## Values of elastic constant C11, density and volume per atom in a set of crystals that contain nitrogen

For 15 crystals that contain nitrogen, the elastic constant C11, density and volume per atom were calculated with PET-OMat-S using UPET 0.3.1, and the results are collected below.

```
crystal             C11 (GPa)  density (g/cm³)  volume per atom (Å³)
Ca6SbPN2 (P4/mmm)       131.3             3.16                  22.1
In8P3N5 (P3m1)          131.0             5.74                  19.6
RbAlCuN2 (P-4m2)        132.0             3.99                  17.0
BaLi4N2 (I4_1/amd)      127.8             3.01                  15.2
MgSnN2 (P-4m2)          243.3             4.96                  14.3
Nb4CN2 (I-4m2)          533.5             7.86                  12.4
HfTaNbN3 (I4mm)         449.3            12.16                  11.3
V2PN (R-3m)             282.3             5.42                  11.2
HfTa2Nb2N5 (R3m)        386.0            11.92                  11.1
TaNbN2 (P-3m1)          502.9            11.37                  11.0
HfCrCN (R3m)            432.5            10.02                  10.6
Hf2CrN3 (P-3m1)         460.6            11.75                  10.6
Si3N4 (I-43d)           392.4             3.41                   9.8
V3Mo2N5 (R-3m)          418.2             7.38                   9.3
TaCr3CN3 (P3m1)         450.9             8.95                   9.1
```

Values of elastic constant C11 range from 127.8 GPa for BaLi4N2 to 533.5 GPa for Nb4CN2. Crystals with a higher density tend to have a higher elastic constant C11 as well.

The trend does not hold for HfTa2Nb2N5 and Nb4CN2, among others: HfTa2Nb2N5 has the higher density of the two (11.92 g/cm³ against 7.86 g/cm³) but a lower elastic constant C11 (386.0 GPa against 533.5 GPa). A mean elastic constant C11 of 181.5 GPa holds for the 3 crystals that contain phosphorus, compared with 377.4 GPa for the remaining ones.